**Table of crystals with the hcp structure with computed density and volume per atom**

Here we have 12 crystals with the hcp structure. Their density and volume per atom were computed with PBE+D3(BJ), using ABINIT.

| crystal | density (g/cm³) | volume per atom (Å³) |
|---|---|---|
| Tl | 11.46 | 29.62 |
| Sb | 7.80 | 25.93 |
| Zr | 6.74 | 22.46 |
| Hf | 13.59 | 21.81 |
| Ge | 6.57 | 18.35 |
| Ta | 16.52 | 18.19 |
| Ti | 4.81 | 16.54 |
| Al | 2.82 | 15.89 |
| Pt | 21.16 | 15.31 |
| Pd | 11.96 | 14.77 |
| Ir | 22.43 | 14.23 |
| Be | 2.01 | 7.44 |

At one end of the density range we find Ir with 22.43 g/cm³, and at the other end Be with 2.01 g/cm³. For these crystals, the volume per atom does not follow the density in any consistent way. In g/cm³, the density is 1.6605 times the mean atomic mass in u divided by the volume per atom in Å³.